Crystals of space group R-3m, calculated Fermi velocity, bulk modulus and elastic constant C33

The table below lists the Fermi velocity, bulk modulus and elastic constant C33 of 10 crystals of space group R-3m, calculated with PBEsol in VASP.

```
crystal	mean Fermi velocity (×10⁵ m/s)	bulk modulus (GPa)	C33 (GPa)
V2GaC	3.22	182.3	318.56
LiTiS2	3.47	71.5	111.69
CuInS2	3.91	64.9	222.49
SrSi2	4.46	60.3	134.95
ZrVN2	4.48	289.2	468.52
VAlC2	5.25	259.3	459.85
Hf2AlC	5.51	141.1	250.84
NbAlC2	6.80	252.5	445.25
GaInAs2	7.95	76.3	92.01
YHfN2	9.00	228.1	427.03
```

Crystals with a higher elastic constant C33 mostly had a higher bulk modulus as well, though not in every case. An exception to this was found in CuInS2 compared with GaInAs2: 222.49 GPa against 92.01 GPa for the elastic constant C33, which is higher for CuInS2, but 64.9 GPa against 76.3 GPa for the bulk modulus, which is lower for CuInS2.